Listed below are the distance to the site's neighbours, change in volume per atom and substitution energy of 19 point defects in crystals that contain silicon. All values were calculated with r2SCAN+rVV10 in the unnamed plane-wave code.

| crystal | crystal structure | defect | mean distance to neighbours (Å) | change in volume (%) | substitution energy (eV) |
|---|---|---|---|---|---|
| NiIr2RuSi8 | Cmmm | Zn-doped, cell of 24 atoms | 2.505 | 0.734 | 2.555 |
| GaCuSiO4 | Cc | Pb-doped, cell of 42 atoms | 2.362 | 3.885 | 0.393 |
| TiFe4Si3 | P4/mmm | Sn-doped, cell of 32 atoms | 2.465 | 2.721 | 3.039 |
| Si5Sn | P3m1 | Mg-doped, cell of 24 atoms | 2.617 | 2.065 | 1.512 |
| CoSi | P2_13 | Ni-doped, cell of 32 atoms | 2.517 | 0.994 | 1.586 |
| CoSi2 | fluorite | Ni-doped, cell of 24 atoms | 2.325 | 0.227 | −0.247 |
| SiN2 | Pa-3 | Zn-doped, cell of 48 atoms | 2.002 | 1.368 | 5.630 |
| TiSiC2 | R3m | Sc-doped, −1% biaxial strain in the (0001) plane, cell of 64 atoms | 2.139 | 0.438 | 1.863 |
| Si3PbC4 | P3m1 | Ta-doped, cell of 32 atoms | 2.053 | −1.546 | −3.599 |
| Cd2Si2As3P | C2 | Ge-doped, cell of 32 atoms | 2.494 | 0.986 | 1.517 |
| Cu2SiS3 | Cc | Fe-doped, cell of 36 atoms | 2.257 | 0.564 | 0.539 |
| ZrSiO4 | I4_1/amd | C-doped, cell of 36 atoms | 1.778 | 1.309 | 8.898 |
| SiO2 | P4_2/mnm | F-doped, cell of 24 atoms | 1.979 | 4.431 | 5.236 |
| ThOs2Si2 | I4/mmm | Ru-doped, cell of 25 atoms | 2.394 | −0.080 | −0.462 |
| SiBi4Te7 | P-3m1 | Sn-doped, cell of 48 atoms | 3.130 | −0.806 | 0.147 |
| WSi2 | I4/mmm | Mn-doped, cell of 27 atoms | 2.629 | 0.788 | 1.314 |
| Si | Ia-3 | Bi-doped, cell of 64 atoms | 2.679 | 1.110 | 1.508 |
| BaSi2 | Pnma | Zn-doped, cell of 48 atoms | 2.713 | −0.044 | 1.281 |
| Pd2Si | P-62m | Au-doped, cell of 27 atoms | 2.508 | 0.771 | 1.165 |

A higher substitution energy mostly goes with a larger change in volume per atom. Compared with Pb-doped GaCuSiO4, Zn-doped NiIr2RuSi8 has the higher substitution energy (2.555 eV against 0.393 eV), yet its change in volume per atom is smaller, at 0.734 % against 3.885 %. The change in volume per atom ranges from −1.546 % for Ta-doped Si3PbC4 to 4.431 % for F-doped SiO2. Averaged over the 3 crystals that contain oxygen, the change in volume per atom is 3.208 %. The remaining crystals average 0.643 %. All defects are neutral. Their energies are given for exchange of atoms with the pure elements.